This section treats 7 crystals of space group Cmcm that contain oxygen. The table gives their density of states near the Fermi level, band gap and mean nearest-neighbour distance, each computed with r2SCAN in the unnamed code.

\begin{tabular}{lrrr}
\hline
crystal & DOS within 0.2 eV of the Fermi level (states/eV per atom) & band gap (eV) & mean nearest-neighbour distance (Å) \\
\hline
FePbO2 & 0.3 & 0.0 & 2.0009 \\
SrNiS2O & 0.5 & 0.0 & 2.2216 \\
BaPdS2O & 0.4 & 0.0 & 2.2879 \\
CaPdS2O & 0.4 & 0.0 & 2.1964 \\
MnPbO2 & 0.2 & 0.0 & 1.9876 \\
SrPdS2O & 0.4 & 0.0 & 2.2405 \\
SrCuO2 & 0.4 & 0.0 & 2.1016 \\
\hline
\end{tabular}

A higher density of states near the Fermi level tends to go with a larger mean nearest-neighbour distance in this table. One exception concerns SrNiS2O and BaPdS2O: SrNiS2O has the higher density of states near the Fermi level, 0.5 states/eV per atom compared with 0.4 states/eV per atom, but its mean nearest-neighbour distance, 2.2216 Å, is smaller than the 2.2879 Å of BaPdS2O. Among these crystals, BaPdS2O has the largest mean nearest-neighbour distance, 2.2879 Å, and MnPbO2 the smallest, 1.9876 Å.